## Volume per atom and minimum optical phonon frequency for a set of crystals of space group Pbcn

We report calculated volume per atom and minimum optical phonon frequency for 11 crystals of space group Pbcn. Calculations used r2SCAN in the unnamed plane-wave code.

```json
[
  {"crystal": "SnS2", "volume per atom (Å³)": 22.5, "min. optical phonon at Γ (cm⁻¹)": 51.4},
  {"crystal": "ZnTe2O5", "volume per atom (Å³)": 14.7, "min. optical phonon at Γ (cm⁻¹)": 38.2},
  {"crystal": "W2C", "volume per atom (Å³)": 12.4, "min. optical phonon at Γ (cm⁻¹)": 98.1},
  {"crystal": "In2O3", "volume per atom (Å³)": 12.3, "min. optical phonon at Γ (cm⁻¹)": 96.0},
  {"crystal": "HfO2", "volume per atom (Å³)": 12.3, "min. optical phonon at Γ (cm⁻¹)": 104.9},
  {"crystal": "SnO2", "volume per atom (Å³)": 11.9, "min. optical phonon at Γ (cm⁻¹)": 144.4},
  {"crystal": "TiO2", "volume per atom (Å³)": 10.2, "min. optical phonon at Γ (cm⁻¹)": 147.7},
  {"crystal": "NbAlO4", "volume per atom (Å³)": 10.0, "min. optical phonon at Γ (cm⁻¹)": 90.7},
  {"crystal": "TaAlO4", "volume per atom (Å³)": 10.0, "min. optical phonon at Γ (cm⁻¹)": 89.8},
  {"crystal": "MgH2", "volume per atom (Å³)": 9.9, "min. optical phonon at Γ (cm⁻¹)": 189.8},
  {"crystal": "GeO2", "volume per atom (Å³)": 9.1, "min. optical phonon at Γ (cm⁻¹)": 199.3}
]
```

The data show a general trend of minimum optical phonon frequency falling with increasing volume per atom. For HfO2 and TaAlO4 the trend does not hold: HfO2 has the larger volume per atom (12.3 Å³, 10.0 Å³ for TaAlO4), and its minimum optical phonon frequency of 104.9 cm⁻¹ is higher than the 89.8 cm⁻¹ of TaAlO4. For NbAlO4 and MgH2, volume per atom agrees closely (10.0 Å³ against 9.9 Å³), but minimum optical phonon frequency does not (90.7 cm⁻¹ against 189.8 cm⁻¹). Crystals that contain oxygen (8 in total) show a mean volume per atom of 11.3 Å³, compared with 14.9 Å³ for the others. The volume per atom of SnS2, 22.5 Å³, is the maximum of the set. The minimum, 9.1 Å³, belongs to GeO2.